The table below listed the volume per atom, formation energy and density of 8 crystals of space group P-6m2 that contain nitrogen, all calculated with PBEsol in Quantum ESPRESSO 7.5.

| crystal | volume per atom (Å³) | formation energy (eV/atom) | density (g/cm³) |
|---|---|---|---|
| Nb2CrN3 | 9.79 | -1.0548 | 7.910 |
| NbMo2N3 | 10.03 | -0.8272 | 9.017 |
| TiWN2 | 9.74 | -1.2389 | 11.075 |
| TaCrN2 | 9.41 | -0.8817 | 11.510 |
| W3Mo5N8 | 9.87 | -0.5426 | 12.023 |
| TaMoN2 | 10.27 | -0.9059 | 12.324 |
| W4MoN5 | 10.05 | -0.3658 | 14.899 |
| TaWN2 | 10.34 | -0.8081 | 15.776 |

The largest volume per atom in the table belonged to TaWN2, at 10.34 Å³, while TaCrN2 had the smallest volume per atom, at 9.41 Å³. As a rule, though not without exceptions, the crystals with the higher density were also those with the larger volume per atom. Comparing TaCrN2 with Nb2CrN3 gave a counterexample. The density of TaCrN2, 11.510 g/cm³, was higher than that of Nb2CrN3, 7.910 g/cm³, whereas its volume per atom, 9.41 Å³, was smaller than the 9.79 Å³ found for Nb2CrN3. For each crystal, the density is the mean atomic mass over the volume per atom. In units of u and Å³, this ratio times 1.6605 gives the density in g/cm³.